Listed below are the maximum atomic spin moments of 7 crystals of three elements, as calculated with PBE using Quantum ESPRESSO 7.5. The crystal structures were relaxed beforehand with PBEsol. Mean atomic masses were obtained from the chemical formulas rather than from the calculations.

| crystal | max. spin moment of an atom (μB) | mean atomic mass (u) |
|---|---|---|
| LaFeO3 (Imma) | 2.5 | 48.6 |
| Ba3FeN3 (P6_3/m) | 1.3 | 72.8 |
| MgMnO3 (I4/mcm) | 2.2 | 25.4 |
| Co3Cu3O8 (R-3m) | 2.1 | 35.4 |
| Co2NiPt (Cmmm) | 1.8 | 92.9 |
| MnNi2Si (P4_2/mmc) | 3.1 | 50.1 |
| NbVO4 (I4_1md) | 1.3 | 34.6 |

The maximum atomic spin moment does not follow the mean atomic mass in any clear way for these crystals.